## The work function and maximum atomic spin moment of films with (100) faces

The table below lists the work function and maximum atomic spin moment of 9 films with (100) faces, all calculated with PBE in VASP 6.6.1.

```
crystal           crystal structure                     film  work function (eV)  max. spin moment of an atom (μB)
Fe4Ni(100)                     C2/m                   17.5 Å               4.087                              2.84
ErNiRuSi2(100)                I-4m2                    4.0 Å               4.231                              2.50
Fe2CoNi(100)                  I-4m2                    7.0 Å               4.405                              2.92
Ru3W3Se2O10(100)                  –  10 Å, Se at the surface               4.615                              0.48
CdCoCu4O6(100)                    –   8 Å, Cd at the surface               4.649                              2.46
FeW2B2(100)                    Immm                    7.9 Å               4.760                              2.11
FePd3(100)                     Pmmn                    8.9 Å               4.936                              3.32
FeCl2(100)                   rutile                    5.9 Å               5.662                              3.50
VO2(100)                   P4_2/mnm                   13.7 Å               5.804                              1.28
```

VO2(100) has the largest work function in the table, 5.804 eV, and Fe4Ni(100) the smallest work function, 4.087 eV. Within this set, the maximum atomic spin moment and the work function do not follow each other in any clear way. The 3 crystals that contain nickel have a mean work function of 4.241 eV, the others one of 5.071 eV.